# Comparison of point defects in crystals that contain tin by maximum shift of a host atom and density of states near the Fermi level

For 18 point defects in crystals that contain tin, the table gives the maximum shift of a host atom and density of states near the Fermi level. These are calculated values, obtained with PBE in the unnamed code.

```
crystal     crystal structure                                                       defect  max. shift of a host atom (Å)  DOS within 0.4 eV of the Fermi level (states/eV per atom)
Co3Ag3Sn2                R-3m                                 Sn vacancy, cell of 31 atoms                           0.50                                                       0.90
CaLaSn               P6_3/mmc                          Sn-on-Ca antisite, cell of 36 atoms                           0.33                                                       0.73
Ni7Sn4                  P-6m2                   Ni vacancy (site 2 of 4), cell of 32 atoms                           0.24                                                       0.61
La4InGe4Sn               P4/m                                 La vacancy, cell of 29 atoms                           0.10                                                       0.51
NiCu5Sn2                 Pmm2                   Cu vacancy (site 2 of 3), cell of 31 atoms                           0.12                                                       0.39
Sn4As3P                 Pm-3m           As-on-Sn antisite (next to 6 As), cell of 32 atoms                           0.16                                                       0.37
ZrSnTe4                     –  Te vacancy (next to 1 Sn and 2 Zr), sheet, cell of 35 atoms                           0.70                                                       0.35
CuAg11Sn4                Fmm2                   Ag vacancy (site 4 of 5), cell of 31 atoms                           0.07                                                       0.29
Ag6SnSb                  Pmm2                   Ag vacancy (site 4 of 4), cell of 31 atoms                           0.09                                                       0.29
Cu5AuSn2                 Amm2            Sn-on-Cu antisite (site 3 of 3), cell of 32 atoms                           0.51                                                       0.29
InAg6Sn                  Pmm2                                 Sn vacancy, cell of 31 atoms                           0.12                                                       0.28
GeSn                     Pmma                                 Sn vacancy, cell of 31 atoms                           0.59                                                       0.27
Si4GeSn3                   Cm                   Si vacancy (site 2 of 3), cell of 31 atoms                           0.46                                                       0.20
Sn                    diamond                            Cu interstitial, cell of 33 atoms                           0.04                                                       0.16
Si3GeSn2C4               P3m1                   Si vacancy (next to 4 C), cell of 39 atoms                           0.34                                                       0.14
Si2GeSn                   R3m                            Sn interstitial, cell of 53 atoms                           1.57                                                       0.14
Si2Ge3Sn3                P3m1  Sn-on-Si antisite (next to 1 Ge and 3 Sn), cell of 32 atoms                           0.15                                                       0.10
Si2Ge5Sn                 P3m1            Si-on-Ge antisite (site 5 of 5), cell of 32 atoms                           0.05                                                       0.08
```

There is no clear trend linking the maximum shift of a host atom to the density of states near the Fermi level in this set. At 1.57 Å, the Sn interstitial in Si2GeSn tops the table in maximum shift of a host atom, while the Cu interstitial in Sn sits at the bottom with 0.04 Å.